### Results for crystals that contain magnesium: mean nearest-neighbour distance and effective electron mass

Calculations with r2SCAN-L, carried out in VASP, provided the mean nearest-neighbour distance and effective electron mass of the 10 crystals that contain magnesium given in the table.

\begin{tabular}{lrr}
\hline
crystal & mean nearest-neighbour distance (Å) & electron mass (mₑ) \\
\hline
Mg2GeSnO6 (C2/m) & 1.99 & 0.28 \\
MgSc2O4 (R3m) & 2.02 & 0.84 \\
MgZrN2 (P3m1) & 2.08 & 0.87 \\
Mg2AlCuS4 (I-42m) & 2.31 & 0.26 \\
Mg2InCuS4 (I-42m) & 2.38 & 0.23 \\
Mg2ScCuS4 (I-42m) & 2.38 & 1.04 \\
MgZnGe2As4 (I-4) & 2.47 & 0.06 \\
MgHgS2 (I-42d) & 2.47 & 0.21 \\
Mg4CdSe3S2 (I-4m2) & 2.51 & 0.24 \\
MgHgTe2 (I-42d) & 2.80 & 0.12 \\
\hline
\end{tabular}

The effective electron mass is largest for Mg2ScCuS4 (1.04 mₑ) and smallest for MgZnGe2As4 (0.06 mₑ). Where the effective electron mass is larger, the mean nearest-neighbour distance is mostly smaller. One deviation from the trend is found when Mg2ScCuS4 is compared with Mg2GeSnO6: with a larger effective electron mass (1.04 mₑ against 0.28 mₑ), Mg2ScCuS4 nevertheless has a mean nearest-neighbour distance that is larger (2.38 Å against 1.99 Å).

No conclusion about the synthesis of all of these crystals can be drawn from calculations of this type, and some of them have been described only on paper.